# Table of maximum zone-centre phonon frequency without LO shift and volume per atom for crystals that contain barium

Calculated values (PET-OMat-S, UPET) of the maximum zone-centre phonon frequency without LO shift and volume per atom for 10 crystals that contain barium follow.

```
crystal,structure,"max. phonon at Γ, no LO shift (cm⁻¹)",volume per atom (Å³)
Ba2ZrPbO6,P4/mmm,685,15.76
BaHfNiO4,I4mm,611,13.55
BaCd3O4,Cmmm,497,18.94
BaTaAl4Au4,P4mm,418,20.25
BaPd2P2,P4/mmm,292,21.31
BaS,NiAs type,227,33.85
Ba2CuTeSe6,I4/m,202,29.35
Ba2CuAuAs2,P-6m2,153,27.17
BaCaCd4Sb4,P2/m,142,31.66
Ba3AsN,Pm-3m,116,33.03
```

Of all entries, BaS has the largest volume per atom, at 33.85 Å³, and BaHfNiO4 the smallest, at 13.55 Å³. The tendency is clear but not strict: a higher maximum zone-centre phonon frequency without LO shift usually means a smaller volume per atom. BaS and Ba2CuAuAs2 do not fit. The maximum zone-centre phonon frequency without LO shift is higher for BaS (227 cm⁻¹ against 153 cm⁻¹), while the volume per atom of BaS is larger (33.85 Å³ against 27.17 Å³). The 3 crystals that contain oxygen have a mean volume per atom of 16.08 Å³, the others one of 28.09 Å³.